We report layer spacing and mean nearest-neighbour distance of 17 sheets that contain antimony, all computed with PET-MAD-S 1.6+D3(BJ) using UPET 0.3.1.

```
crystal,form,layer spacing (Å),mean nearest-neighbour distance (Å)
SbAsTeSe2,"parallel, Se over As",9.746,2.7710
BiSbTe3,"parallel, Te over Te",11.569,3.0498
Bi2Sb2Te3Se3,2 layers,10.009,2.8918
BiSb3Te4Se2,2 layers,10.219,2.9617
Bi2Sb2Te5Se,2 layers,10.409,3.0161
ScBi2SbTe6,2 layers,10.387,2.9711
InSbSe3,2 layers,9.343,2.7641
Bi3SbTe3Se3,2 layers,10.069,2.9230
Bi4Sb2Te9,2 layers,10.587,3.0536
ScSbTeSe2,"parallel, Te over a deeper Se",9.686,2.8061
Sb2Te2Se,2 layers,10.099,2.9454
InSbTe2Se,2 layers,9.977,2.8874
ScSbTe3,"turned 180°, Te over Te",11.101,2.9308
BiSbS3,"parallel, S over Bi",9.328,2.7275
BiSbTe2Se,"turned 180°, Te over Te",11.185,3.0083
BiSbTe2S,3 layers,9.980,2.9280
Sb2TeSeS,3 layers,9.693,2.8510
```

The mean nearest-neighbour distance ranges from 2.7275 Å for BiSbS3 to 3.0536 Å for Bi4Sb2Te9. Mean nearest-neighbour distance and layer spacing tend to increase together across the table. Compared with ScSbTe3, ScBi2SbTe6 has a larger mean nearest-neighbour distance, 2.9711 Å against 2.9308 Å, but a smaller layer spacing, 10.387 Å against 11.101 Å.